Calculations with rSCAN in VASP have now been completed for 15 crystals of space group R-3m, and the table presents the resulting Fermi velocities. The geometries were not relaxed in the present calculations. They had been relaxed earlier with PBEsol. The mean atomic mass is included for reference. It is obtained from the formula and does not depend on the calculations.

| crystal | mean atomic mass (u) | mean Fermi velocity (×10⁵ m/s) |
|---|---|---|
| NbBiO2 | 83.47 | 3.59 |
| AlHgO2 | 64.89 | 3.77 |
| NiCu | 61.12 | 4.10 |
| ZrMoN2 | 53.80 | 4.88 |
| NbW | 138.37 | 5.15 |
| CoCu2Ag | 73.47 | 5.25 |
| MgZrBi2 | 133.37 | 5.29 |
| TiMoN2 | 42.96 | 5.50 |
| ScNbO2 | 42.47 | 5.90 |
| MgZrSb2 | 89.76 | 5.95 |
| MgZrAs2 | 66.34 | 5.97 |
| NiCu2Ag | 73.41 | 6.12 |
| TaWC2 | 97.20 | 7.60 |
| Nb2CO | 53.46 | 7.99 |
| GaIn | 92.27 | 14.79 |

The values of Fermi velocity and mean atomic mass do not appear to be related in any systematic way here.